# Point defects in crystals that contain aluminium: calculated change in volume per atom and maximum gap near the Fermi level

The table lists the change in volume per atom and maximum gap near the Fermi level of 7 point defects in crystals that contain aluminium, calculated with PBEsol in the unnamed plane-wave code.

| crystal | crystal structure | defect | change in volume (%) | max. gap near the Fermi level (eV) |
|---|---|---|---|---|
| GaAlAs2 | R3m | Ge-doped, cell of 28 atoms | 0.96 | 0.716 |
| GaAlN2 | R3m | 8.33% Sn | 1.69 | 1.886 |
| Al2AsP | Cm | Te-doped, cell of 72 atoms | 0.43 | 1.285 |
| AlGa2N3 | P6_3mc | Si-doped, cell of 48 atoms | -0.03 | 2.251 |
| AlGaIn2P4 | Pm | 6.25% Si | 0.58 | 0.966 |
| Al4In3As7 | R3m | Si-doped, cell of 42 atoms | 0.03 | 0.593 |
| AlN | wurtzite | 2.78% O | 0.58 | 3.855 |

The values of change in volume per atom span from 1.69 % for GaAlN2 with 8.33% Sn down to -0.03 % for Si-doped AlGa2N3. The change in volume per atom and the maximum gap near the Fermi level appear unrelated across these crystals.